### Tin-doped crystals: distance to the site's neighbours, change in volume per atom and substitution energy

For 8 tin-doped crystals, the distance to the site's neighbours, change in volume per atom and substitution energy were calculated with SevenNet-0 in SevenNet 0.13.0 and collected in the table below.

```
crystal      crystal structure                                                                defect  mean distance to neighbours (Å)  change in volume (%)  substitution energy (eV)
Li6BiSb                   R-3m  Sn-doped, −0.5% biaxial strain in the (0001) plane, cell of 32 atoms                            2.839                 −0.53                     0.567
In2SbAs                    R3m                                            Sn-doped, cell of 28 atoms                            2.831                  0.71                     0.354
Al2GaInO6                   R3                                            Sn-doped, cell of 40 atoms                            2.087                  3.17                     4.639
WSiGe                     I4mm                                            Sn-doped, cell of 27 atoms                            2.764                  1.73                     1.032
GaRu3                 P6_3/mmc                                            Sn-doped, cell of 24 atoms                            2.765                  1.86                     0.658
Sc3In2N5                  Immm                                            Sn-doped, cell of 30 atoms                            2.261                  0.79                     5.417
AlCu3               Cu3Au type                                            Sn-doped, cell of 32 atoms                            2.719                  2.81                     0.903
Al4Ga4As5P3                 Pm                                            Sn-doped, cell of 32 atoms                            2.591                  1.22                     0.691
```

The highest substitution energy was calculated for Sn-doped Sc3In2N5, at 5.417 eV, and the lowest substitution energy for Sn-doped In2SbAs, at 0.354 eV. A higher substitution energy mostly went together with a smaller distance to the site's neighbours. The tendency did not hold for Sn-doped WSiGe and Sn-doped Al4Ga4As5P3. With a higher substitution energy (1.032 eV against 0.691 eV), Sn-doped WSiGe nevertheless had the larger distance to the site's neighbours of the two (2.764 Å against 2.591 Å). Taken separately, the 3 crystals that contain indium averaged 3.470 eV in substitution energy, while the others averaged 0.770 eV. The energies listed were for neutral defects, where atoms were exchanged with the pure elements.